### Computed band gaps for a set of crystals that contain zirconium

The entries of the following table give the band gaps of 6 crystals that contain zirconium, as computed with PBE0@PBE in GPAW 26.7.0. Structural relaxation had been carried out with r2SCAN before the properties were calculated. Of the quantities in the table, the mean atomic mass is the one that follows from the formula rather than from a calculation.

```
crystal    structure  band gap (eV)  mean atomic mass (u)
Zr3Hf2O10       C2/m            6.2                    53
ZrSiO4          R-3m            4.0                    31
BaSrZr2O6     P4/mmm            5.8                    50
ZrHfO4          Cmmm            6.4                    56
Y2Zr2O7        Fd-3m            5.4                    43
SrCaZr2O6       Cmmm            5.9                    41
```

Among all entries, the largest band gap is found for ZrHfO4 and the smallest band gap for ZrSiO4, with values of 6.4 eV and 4.0 eV respectively. The mean atomic mass and the band gap broadly rise together. Where the mean atomic mass is higher, the band gap is usually larger too. The trend does not hold for every pair. For BaSrZr2O6 the mean atomic mass is 50 u, higher than the 41 u of SrCaZr2O6, but the band gap of BaSrZr2O6 is 5.8 eV, which is smaller than the 5.9 eV found for SrCaZr2O6.